Worked example: maximum gap near the Fermi level, substitution energy, change in volume per atom and distance to the site's neighbours of point defects in crystals that contain strontium

The table below lists the maximum gap near the Fermi level, substitution energy, change in volume per atom and distance to the site's neighbours of 9 point defects in crystals that contain strontium, all calculated with PBEsol in the unnamed code.

```
crystal    crystal structure                      defect  max. gap near the Fermi level (eV)  substitution energy (eV)  change in volume (%)  mean distance to neighbours (Å)
SrTe               rock salt  Hg-doped, cell of 32 atoms                               0.661                       4.3                  -1.2                           3.1785
SrCaTi2O6              I-42m  Na-doped, cell of 40 atoms                               2.201                       4.5                   0.4                           2.6599
SrCa4O5                 C2/m   S-doped, cell of 30 atoms                               3.151                       3.1                   4.2                           2.6364
Sr3Ti2O7              I4/mmm  Se-doped, cell of 48 atoms                               1.310                       5.3                   3.6                           2.4027
Sr2MgB2S6               C2/m   N-doped, cell of 33 atoms                               1.046                       1.5                  -0.9                           1.3736
SrZrO3                  Pnma  In-doped, cell of 40 atoms                               3.758                       7.8                   0.4                           2.1463
Sr2SnO4                 Cmce  In-doped, cell of 28 atoms                               2.947                       2.6                   1.1                           2.1268
SrTa2O6               P4/mmm  Nb-doped, cell of 36 atoms                               1.998                       0.7                   0.0                           1.9829
Sr3Si2Sb4               C2/c   S-doped, cell of 36 atoms                               0.406                      -1.3                  -1.9                           2.2361
```

There is a clear tendency here: where the change in volume per atom is larger, the maximum gap near the Fermi level is usually larger too. An exception appears with Se-doped Sr3Ti2O7 and In-doped SrZrO3. Although Se-doped Sr3Ti2O7 has the larger change in volume per atom (3.6 % against 0.4 %), its maximum gap near the Fermi level of 1.310 eV is smaller than the 3.758 eV of In-doped SrZrO3. The largest maximum gap near the Fermi level in the table belongs to In-doped SrZrO3 (3.758 eV). The smallest belongs to S-doped Sr3Si2Sb4 (0.406 eV). Each defect is neutral, and any atom added or removed is exchanged with its pure element.